Calculations with PBE in VASP 6.6.1 provided the formation energy, birefringence, mean nearest-neighbour distance and lattice parameter c of 10 crystals of space group R-3c, which are summarized in the table below.

\begin{tabular}{lrrrr}
\hline
crystal & formation energy (eV/atom) & birefringence, extraordinary less ordinary index & mean nearest-neighbour distance (Å) & c (Å) \\
\hline
Cs4BaBr6 & -1.9964 & 0.013 & 3.40 & 17.7696 \\
Cs4PbBr6 & -1.6798 & 0.014 & 3.31 & 17.5731 \\
ScF3 & -3.9680 & 0.000 & 2.04 & 14.0977 \\
AlBO3 & -2.7107 & -0.085 & 1.50 & 13.9047 \\
YAlO3 & -3.3087 & -0.047 & 1.98 & 12.7510 \\
LaAlO3 & -3.3180 & -0.021 & 2.04 & 13.1867 \\
Y2O3 & -3.5627 & -0.058 & 2.24 & 15.1876 \\
InBO3 & -2.0496 & -0.140 & 1.55 & 15.7395 \\
Sc2O3 & -3.5217 & -0.083 & 2.08 & 14.3541 \\
GaBO3 & -2.1120 & -0.117 & 1.51 & 14.4307 \\
\hline
\end{tabular}

Among these crystals, Cs4PbBr6 has the highest birefringence (0.014), while InBO3 has the lowest (-0.140). The birefringence and the mean nearest-neighbour distance tend to rise together: a higher birefringence usually comes with a larger mean nearest-neighbour distance. An exception is found in ScF3 and Y2O3. The birefringence is 0.000 for ScF3 and -0.058 for Y2O3, so ScF3 has the higher birefringence, while its mean nearest-neighbour distance, 2.04 Å, is smaller than that of Y2O3, 2.24 Å. The comparison of AlBO3 with InBO3 also runs against the tendency. Although the birefringence of AlBO3 is higher (-0.085 against -0.140), its mean nearest-neighbour distance of 1.50 Å is smaller than the 1.55 Å found for InBO3. The 3 crystals that contain boron have a mean birefringence of -0.114, the others one of -0.026.